Calculated Fermi velocities for crystals of space group R3m

The table lists the Fermi velocities of 11 crystals of space group R3m, calculated with LDA in FLEUR. All calculations use structures previously relaxed with r2SCAN. Unlike the other columns, the mean atomic mass follows directly from the formula.

| crystal | mean Fermi velocity (×10⁵ m/s) | mean atomic mass (u) |
|---|---|---|
| Hf2InC | 6.082 | 121 |
| HfMoCN | 5.194 | 75 |
| ZrMoCN | 4.875 | 53 |
| TiVCN | 4.235 | 31 |
| MgSnBi2 | 4.147 | 140 |
| TaWSiC | 4.135 | 101 |
| HfVCN | 3.948 | 64 |
| ZrVCN | 3.929 | 42 |
| AlBSbAs | 3.861 | 59 |
| TaMoSiC | 3.702 | 79 |
| MgSnSb2 | 3.603 | 97 |

Of all entries, Hf2InC reaches the highest Fermi velocity (6.082 ×10⁵ m/s) and MgSnSb2 the lowest (3.603 ×10⁵ m/s). The mean atomic mass does not follow the Fermi velocity in any clear way here.